## Data for crystals of space group P6/mmm: elastic constant C12 and transverse speed of sound

Values of elastic constant C12 and transverse speed of sound are given for 8 crystals of space group P6/mmm. They were obtained from PBE calculations run in SIESTA.

```
crystal,C12 (GPa),transverse speed of sound (km/s)
WO3,86,4.25
Ti,87,3.72
LaAl3Ag2,48,2.90
CaCu5,61,2.54
LaZn3Si2,43,2.52
CaPd5,81,2.42
Li2La,16,1.96
BaLi5,8,1.76
```

No crystal in the table exceeds Ti in elastic constant C12 (87 GPa), and none falls below BaLi5 (8 GPa). Crystals with a higher elastic constant C12 tend to have a higher transverse speed of sound.

Counter to this, CaPd5 combines a higher elastic constant C12 than LaAl3Ag2 (81 GPa against 48 GPa) with a lower transverse speed of sound (2.42 km/s against 2.90 km/s). The 3 crystals that contain lanthanum have a mean elastic constant C12 of 36 GPa, the remaining ones 65 GPa.